### Computed minimum direct gaps for crystals that contain rubidium

For 14 crystals that contain rubidium, we calculated the minimum direct gaps with HSE06, using VASP 6.6.1, and the results are collected in the table below. Before these calculations, the structures had been relaxed with PBEsol. The column for mean atomic mass is derived from each formula and does not depend on the calculations.

```
crystal,structure,minimum direct gap (eV),mean atomic mass (u)
Rb4TiPtH12,P-3m1,2.7,33.2
CsRbTiF6,P3m1,7.1,42.2
RbLaTiO4,I4mm,4.1,48.0
RbCaHfNbO6,F-43m,3.9,49.3
RbHf2GaO6,P4/mmm,3.5,60.8
Rb6BrCl5,Cmmm,5.9,64.2
Rb2Pd3S4,Fddd,2.5,68.7
Rb2Ti2Au2PN3,Fmm2,1.3,73.4
Rb2Pd3Se4,Fddd,2.0,89.6
Rb4HfSe4,P-43m,3.6,92.9
Rb2Hf2Au2PN3,Fmm2,1.2,99.5
Rb2GeSnI6,P4/mmm,0.2,112.4
CsRbTeI6,F-43m,2.2,123.0
CsRbPb2I6,P4/mmm,1.9,139.4
```

In general, the minimum direct gap is smaller where the mean atomic mass is higher, although the trend is not strict. The trend does not hold for Rb6BrCl5 and Rb4TiPtH12. Although the mean atomic mass of Rb6BrCl5, 64.2 u, is higher than that of Rb4TiPtH12, 33.2 u, its minimum direct gap is larger, at 5.9 eV against 2.7 eV. Of the entries, 3 crystals contain iodine, and their mean minimum direct gap is 1.4 eV, whereas the remaining crystals average 3.4 eV.